Computed formation energy and longitudinal speed of sound for crystals that contain tantalum

The table reports formation energy and longitudinal speed of sound for 9 crystals that contain tantalum. These values were not measured but calculated, with PET-MAD-S 1.6+D3(BJ) in UPET 0.3.1.

```json
[
  {"crystal": "Ta2Nb4AsP5", "structure": "Imm2", "formation energy (eV/atom)": -1.0582, "longitudinal speed of sound (km/s)": 6.031},
  {"crystal": "TaNbBi2", "structure": "Imm2", "formation energy (eV/atom)": 0.3237, "longitudinal speed of sound (km/s)": 4.108},
  {"crystal": "TaRuBi", "structure": "half-Heusler", "formation energy (eV/atom)": -0.1081, "longitudinal speed of sound (km/s)": 4.422},
  {"crystal": "TaRuP", "structure": "half-Heusler", "formation energy (eV/atom)": -0.6391, "longitudinal speed of sound (km/s)": 5.638},
  {"crystal": "TaNbN2", "structure": "Imm2", "formation energy (eV/atom)": -1.3985, "longitudinal speed of sound (km/s)": 7.207},
  {"crystal": "TaNbP2", "structure": "Imm2", "formation energy (eV/atom)": -1.1057, "longitudinal speed of sound (km/s)": 5.867},
  {"crystal": "TaP", "structure": "I4_1md", "formation energy (eV/atom)": -1.0613, "longitudinal speed of sound (km/s)": 5.289},
  {"crystal": "TaNbP2", "structure": "P1", "formation energy (eV/atom)": -1.1072, "longitudinal speed of sound (km/s)": 5.883},
  {"crystal": "TaNbP2", "structure": "C2", "formation energy (eV/atom)": -1.1080, "longitudinal speed of sound (km/s)": 5.870}
]
```

In most cases, the longitudinal speed of sound is lower where the formation energy is higher. Counter to the trend, Ta2Nb4AsP5 shows a longitudinal speed of sound of 6.031 km/s, which is higher than the 5.867 km/s found for TaNbP2 (Imm2), even though Ta2Nb4AsP5 has the higher formation energy (-1.0582 eV/atom against -1.1057 eV/atom).